The table lists Debye temperature and minimum optical phonon frequency for 9 crystals of space group Pnma, calculated with MACE-MPA-0+D3(BJ) in MACE.

```
crystal  elastic Debye temperature (K)  min. optical phonon at Γ (cm⁻¹)
Al2SnO5                            532                           -83.68
MgGeO3                             754                           -38.26
ScTa3O9                            437                            13.73
Y2Se2O                             283                            28.64
LaLuSe3                            224                            28.75
Y3NbO7                             505                            31.91
Lu3NbO7                            418                            33.70
Al2GeO5                            669                            79.22
Li3NO4                             646                            93.50
```

Debye temperature ranges from 224 K for LaLuSe3 to 754 K for MgGeO3. In this set of crystals, minimum optical phonon frequency shows no clear dependence on Debye temperature.

Negative entries in the phonon table denote imaginary frequencies. Their presence indicates that the structure is not stable in this form.